**Density and mean nearest-neighbour distance of elemental crystals**

This table gives calculated values of the density and mean nearest-neighbour distance for 9 elemental crystals. All calculations were carried out with Tersoff in LAMMPS 22 Jul 2025.

```
crystal  structure  density (g/cm³)  mean nearest-neighbour distance (Å)
Si            Cmcm             2.12                                 2.35
Ge        P6_3/mmc             5.33                                 2.45
Si            C2/m             2.21                                 2.34
Si            Ia-3             2.54                                 2.32
Si          I4/mmm             2.19                                 2.33
Ge          I4/mmm             4.99                                 2.44
Ge        P4_2/mnm             4.59                                 2.46
Ge             R-3             5.76                                 2.46
Si         diamond             2.33                                 2.35
```

The density and the mean nearest-neighbour distance broadly move together. A crystal with a higher density will usually have a larger mean nearest-neighbour distance, though not always. Compare Si (Ia-3) with Si (Cmcm): Si (Ia-3) has the higher density (2.54 g/cm³ against 2.12 g/cm³) but the smaller mean nearest-neighbour distance (2.32 Å against 2.35 Å).